**Density of states near the Fermi level and maximum atomic spin moment calculated for films with (111) faces**

I calculated the density of states near the Fermi level and maximum atomic spin moment of 11 films with (111) faces with revPBE, using SIESTA 5.4.2, and collected the results in the following table. The atomic positions and cell shapes came from an earlier relaxation with PBEsol.

\begin{tabular}{lrrrr}
\hline
crystal & crystal structure & film & DOS within 0.2 eV of the Fermi level (states/eV per atom) & max. spin moment of an atom (μB) \\
\hline
Fe9Pt5Ru6(111) & – & 11 Å, Ru at the surface & 1.32 & 2.684 \\
Fe3Pt(111) & – & 11 Å, Fe at the surface & 1.14 & 2.904 \\
Fe3Ni(111) & Cu3Au type & 4.1 Å & 1.03 & 2.729 \\
Fe2Co3Ni3(111) & – & 8 Å, Co at the surface & 0.93 & 2.842 \\
FeNi3(111) & – & 8 Å, Ni at the surface & 0.78 & 3.005 \\
FePd3(111) & Cu3Au type & 8.8 Å & 0.77 & 3.416 \\
Co(111) & fcc & 8.0 Å & 0.74 & 1.692 \\
Fe2Ni3Pd3(111) & – & 8 Å, Pd at the surface & 0.72 & 3.123 \\
Fe2Ni3Pt3(111) & – & 8 Å, Pt at the surface & 0.72 & 2.995 \\
K2MoCl6(111) & Fm-3m & 16.8 Å & 0.61 & 1.684 \\
VNi2Si3(111) & – & 12 Å, V at the surface & 0.58 & 1.631 \\
\hline
\end{tabular}

Within this set of crystals, maximum atomic spin moment and density of states near the Fermi level showed no clear connection. The mean maximum atomic spin moment was 2.962 μB for the 8 crystals that contain iron and 1.669 μB for the remaining ones.